**Calculated volume per atom and density for crystals that contain yttrium**

We take 10 crystals that contain yttrium and compare their volume per atom and density, calculated with MACE-MPA-0+D3(BJ) using MACE. The formula alone gives the mean atomic mass. It does not depend on the calculations.

```
crystal    structure  volume per atom (Å³)  density (g/cm³)  mean atomic mass (u)
CaY4CdSe8      F-43m                  29.4              4.6                    81
La3YI4O4        I4mm                  25.0              6.0                    90
Y3AlO6            Cm                  14.3              4.5                    39
LuYIn2O6       I-42m                  13.2              7.4                    59
Y2InN3        P4/mmm                  14.0              6.6                    56
CaY2Se4       spinel                  30.2              4.2                    76
Y2Sc3InN6         Cm                  12.5              5.7                    43
KYZr2O6         Amm2                  14.4              4.7                    41
Y3Si6N11        P4bm                  11.8              4.2                    29
YScN2             C2                  12.9              5.2                    40
```

The largest volume per atom belongs to CaY2Se4, at 30.2 Å³, and the smallest volume per atom to Y3Si6N11, at 11.8 Å³. Crystals with a larger volume per atom tend to have a higher mean atomic mass as well, though not in every case. Compare Y3AlO6 and Y2Sc3InN6. The volume per atom of Y3AlO6 is larger (14.3 Å³ against 12.5 Å³), but its mean atomic mass is lower (39 u against 43 u). Compare KYZr2O6 with LuYIn2O6 as well. The volume per atom is larger for KYZr2O6, 14.4 Å³ against 13.2 Å³, yet the mean atomic mass of KYZr2O6 is lower: 41 u against 59 u for LuYIn2O6. The 4 crystals that contain nitrogen have a mean volume per atom of 12.8 Å³. For the others it is 21.1 Å³.